Computed net spin moment per atom and band gap for films that contain fluorine

For 6 films that contain fluorine, we calculated the net spin moment per atom and band gap with r2SCAN, using VASP, and the results are collected in the table below.

```
crystal         crystal structure    film  net moment per atom (μB)  band gap (eV)
NaMoF6(001)                 Fm-3m   8.3 Å                       0.1          0.548
Na2CuF4(010)               P2_1/c  13.8 Å                       0.1          1.646
MoBiF6(10-10)                 R-3   4.9 Å                       0.4          1.951
Rb2NaCoF6(110)              Fm-3m   6.1 Å                       0.4          1.026
LiCoF4(010)                P2_1/c   4.8 Å                       0.7          1.126
Cs2TlMoF6(110)              Fm-3m  13.5 Å                       0.3          1.740
```

The net spin moment per atom does not follow the band gap in any evident way across this set. The 3 crystals that contain sodium have a mean net spin moment per atom of 0.2 μB, while the others average 0.5 μB.